Minimum direct gap, effective hole mass and effective electron mass for a set of crystals of two elements

The minimum direct gap, effective hole mass and effective electron mass given here for 14 crystals of two elements are calculated values, obtained with r2SCAN in the unnamed code.

| crystal | minimum direct gap (eV) | hole mass (mₑ) | electron mass (mₑ) |
|---|---|---|---|
| BaSe3 (Cmcm) | 0.450 | 0.42 | 0.27 |
| Nb2S5 (C2/c) | 0.660 | 0.58 | 0.27 |
| NaSb (P2_1/c) | 0.882 | 0.69 | 0.30 |
| Na3Sb (P6_3/mmc) | 0.983 | 0.35 | 0.12 |
| ZrS2 (Pca2_1) | 1.458 | 0.44 | 1.03 |
| Ga4C3 (R-3m) | 1.474 | 0.36 | 0.21 |
| HfS2 (Pca2_1) | 1.770 | 0.39 | 0.83 |
| ZnSe (P6_3mc) | 1.877 | 0.30 | 0.13 |
| Mg3P2 (Ia-3) | 1.970 | 0.52 | 0.33 |
| GeSe2 (I-42d) | 2.237 | 0.50 | 0.66 |
| NiF2 (rutile) | 3.092 | 6.12 | 2.18 |
| ZrO2 (fluorite) | 4.289 | 0.71 | 0.85 |
| HfO2 (fluorite) | 4.303 | 0.72 | 0.86 |
| BaF2 (Pnma) | 7.748 | 2.38 | 0.77 |

Crystals with a larger effective hole mass tend to have a larger effective electron mass as well. One departure is seen for Nb2S5, whose effective hole mass of 0.58 mₑ is larger than the 0.39 mₑ of HfS2, while its effective electron mass of 0.27 mₑ is smaller than the 0.83 mₑ of HfS2. With 2.18 mₑ, the effective electron mass of NiF2 is the largest in the table. That of Na3Sb, 0.12 mₑ, is the smallest.